Given below are work function, density of states near the Fermi level, mean nearest-neighbour distance and surface energy of 13 films with (111) faces, as calculated with PBE using GPAW.

| crystal | crystal structure | film | work function (eV) | DOS within 0.2 eV of the Fermi level (states/eV per atom) | mean nearest-neighbour distance (Å) | surface energy (J/m²) |
|---|---|---|---|---|---|---|
| Pd(111) | fcc | 4.6 Å | 5.22 | 2.41 | 2.786 | 1.32 |
| Au(111) | fcc | 21.6 Å | 5.18 | 0.31 | 2.950 | 0.72 |
| Ir2P(111) | antifluorite | 6.5 Å | 4.91 | 0.53 | 2.379 | 1.83 |
| Cu(111) | fcc | 8.4 Å | 4.75 | 0.34 | 2.554 | 1.29 |
| Be2B(111) | antifluorite | 10.6 Å | 4.52 | 0.32 | 1.952 | 1.82 |
| Zr(111) | fcc | 7.7 Å | 4.30 | 1.79 | 3.102 | 1.54 |
| W(111) | bcc | 7.4 Å | 4.28 | 0.95 | 2.605 | 3.72 |
| Al(111) | fcc | 18.7 Å | 4.08 | 0.41 | 2.858 | 0.82 |
| Al3Ni(111) | Cu3Au type | 11.1 Å | 4.08 | 0.39 | 2.610 | 0.62 |
| Fe(111) | bcc | 6.5 Å | 3.95 | 1.14 | 2.402 | 2.76 |
| Ta(111) | bcc | 9.6 Å | 3.84 | 1.26 | 2.731 | 2.74 |
| LiZn(111) | Fd-3m | 14.2 Å | 2.93 | 0.34 | 2.629 | 0.69 |
| K(111) | bcc | 10.6 Å | 2.25 | 0.98 | 4.469 | 0.14 |

The largest work function is found for Pd(111) (5.22 eV), the smallest for K(111) (2.25 eV). The work function and the mean nearest-neighbour distance vary independently of each other in this set, as far as can be seen.